Crystals of space group C2/m that contain iridium: formation energy and density from calculations

What you see in the table are the formation energy and density of 7 crystals of space group C2/m that contain iridium, calculated with SevenNet-0 using SevenNet.

| crystal | formation energy (eV/atom) | density (g/cm³) |
|---|---|---|
| Co3NiIr2 | 0.04 | 14.106 |
| Co2PtIr | 0.01 | 15.771 |
| Mn2NiIr | -0.01 | 12.956 |
| IrRu | -0.04 | 17.122 |
| Y3Ga2Ir2Sb2 | -0.80 | 8.904 |
| Al3CoIr2 | -0.85 | 11.037 |
| Li2IrO3 | -1.11 | 5.312 |

As a rough pattern, crystals with a higher formation energy also tend to have a higher density, though not every pair follows it. Co3NiIr2 and IrRu go against the trend. Co3NiIr2 has the higher formation energy of the two (0.04 eV/atom versus -0.04 eV/atom), but its density of 14.106 g/cm³ is lower than the 17.122 g/cm³ we get for IrRu. Of all the crystals here, IrRu has the highest density, at 17.122 g/cm³, and Li2IrO3 has the lowest, at 5.312 g/cm³.